**Minimum direct gaps of crystals of space group I4/mmm**

The minimum direct gaps listed here for 11 crystals of space group I4/mmm are calculated values. We obtained them with PBE in FLEUR. The crystal structures were relaxed beforehand with a different method, PBEsol. The mean atomic mass is included for reference. It follows from the formula and involves no calculation of the crystal.

```
crystal,mean atomic mass (u),minimum direct gap (eV)
SnPb4Te5,158.6,0.4
Pb5Te4S,157.8,0.4
Ag3IBr2,101.7,2.5
Ca4Sb2O,60.0,1.1
Ba4ZrTiSn2O12,55.9,2.2
Ca2ZnP2,41.5,1.2
Sc2InN3,41.1,0.6
Nb2O5,38.0,1.1
Na3BrCl2,36.6,4.7
Sc2GaN3,33.6,0.5
Sc2AlN3,26.5,0.4
```

Moving one element down a group of the periodic table while keeping the rest fixed gives Sc2AlN3 0.4 eV, Sc2GaN3 0.5 eV, Sc2InN3 0.6 eV. The minimum direct gap grows at every step. We see no clear connection between the mean atomic mass and the minimum direct gap of these crystals. The mean minimum direct gap is 0.5 eV among the 3 crystals that contain nitrogen and 1.7 eV among the others.